The table below lists the minimum direct gap, volume per atom and shortest interatomic distance of 11 crystals that contain zirconium, all calculated with PBEsol in the unnamed plane-wave code.

```
crystal          structure  minimum direct gap (eV)  volume per atom (Å³)  shortest distance (Å)
SrZrO3                P4mm                      3.6                  14.2                  2.004
ZrO2                Pca2_1                      4.0                  11.2                  2.035
Sr3Zr2O7            I4/mmm                      3.3                  14.7                  2.061
SrZrO3    cubic perovskite                      3.6                  14.1                  2.065
ZrO2               anatase                      4.1                  14.2                  2.065
PbZrO3    cubic perovskite                      2.4                  14.2                  2.071
ZrO2              P4_2/nmc                      4.1                  11.1                  2.074
SrZrO3              I4/mcm                      3.8                  13.7                  2.081
SrZrO3                Imma                      3.7                  13.7                  2.088
BaZrO3              I4/mcm                      3.3                  14.6                  2.095
ZrO2              fluorite                      3.8                  10.8                  2.193
```

A nearly equal volume per atom, 14.1 Å³ for SrZrO3 (cubic perovskite) and 14.2 Å³ for PbZrO3, does not mean a similar minimum direct gap: here it is 3.6 eV against 2.4 eV. There is a general tendency for a larger volume per atom to come with a smaller minimum direct gap, with some exceptions. Compare ZrO2 (anatase) with SrZrO3 (Imma): the volume per atom is larger for ZrO2 (anatase) (14.2 Å³ against 13.7 Å³), while the minimum direct gap is larger (4.1 eV against 3.7 eV).